### Computed elastic constant C33 and lattice parameter a across crystals of space group P-4m2 that contain phosphorus

Here are 7 crystals of space group P-4m2 that contain phosphorus, with their elastic constant C33 and lattice parameter a as calculated with LDA using GPAW.

```
crystal  C33 (GPa)   a (Å)
In2SbP          82  4.3266
GaInP2         120  3.9681
Al2AsP         122  3.9175
Ga2AsP         129  3.9154
GaAlP2         136  3.8462
InBP2          211  3.5278
GaBP2          240  3.4594
```

GaBP2 tops the list for elastic constant C33 with 240 GPa, while In2SbP comes last with 82 GPa. Here elastic constant C33 and lattice parameter a rank the crystals in exactly opposite ways.